### Table of ionisation energy and surface energy for films with (100) faces that contain oxygen

Table lists 10 films with (100) faces that contain oxygen with ionisation energy and surface energy, calculated with PBE in Quantum ESPRESSO 7.5.

| crystal | crystal structure | film | ionisation energy (eV) | surface energy (J/m²) |
|---|---|---|---|---|
| Sr2RuMoO6(100) | I4/m | 8.4 Å | 4.008 | 1.2 |
| MgPbO2(100) | P4/nmm | 8.0 Å | 4.435 | 0.7 |
| MgO(100) | P4_2/mnm | 13.9 Å | 5.489 | 0.9 |
| Zn2CdO3(100) | C2 | 15.3 Å | 5.630 | 0.8 |
| BaSeO4(100) | Pnma | 9.2 Å | 5.757 | 0.4 |
| Ta2O5(100) | Pmmn | 9.7 Å | 6.139 | 0.7 |
| SiO2(100) | P2_1 | 13.1 Å | 6.526 | 1.8 |
| NbGaO4(100) | Cmmm | 9.8 Å | 6.752 | 1.8 |
| CaTa2O6(100) | P4_2/mnm | 9.8 Å | 7.551 | 0.7 |
| GeO2(100) | rutile | 9.0 Å | 8.375 | 0.8 |

The highest ionisation energy belongs to GeO2(100) (8.375 eV) and the lowest to Sr2RuMoO6(100) (4.008 eV). Ionisation energy versus surface energy: no discernible pattern.